Using MACE-MPA-0 in MACE, we obtained the Young's modulus, elastic constant C44 and volume per atom of 11 crystals of space group I-4. The table shows them. Whether every crystal here can be made is not settled by these calculations. Some are hypothetical.

```
crystal	Young's modulus (GPa)	C44 (GPa)	volume per atom (Å³)
ZrWS4	10.8	3	26.6
HfSnS4	11.1	4	32.2
AlPSe4	27.0	16	28.1
MgHgSn2As4	35.7	17	29.1
AgSnBO4	53.5	18	13.9
Tl2CuAgS4	38.7	21	24.6
Ga4InSb5	61.4	34	31.0
ScNbGe2O8	192.0	50	10.4
Zn4SiGeO8	110.5	60	12.2
ScAl2InN4	176.9	108	12.7
Si4SnC5	325.2	180	11.5
```

- The volume per atom ranges from 10.4 Å³ for ScNbGe2O8 to 32.2 Å³ for HfSnS4.
- Young's modulus and volume per atom mostly run in opposite directions. A higher Young's modulus usually comes with a smaller volume per atom.
- Ga4InSb5 and ZrWS4 go against this trend. The Young's modulus of Ga4InSb5 is higher (61.4 GPa against 10.8 GPa). Yet its volume per atom is larger: 31.0 Å³ against 26.6 Å³.
- On average, the volume per atom is 12.2 Å³ for the 3 crystals that contain oxygen. For the rest, it is 24.5 Å³.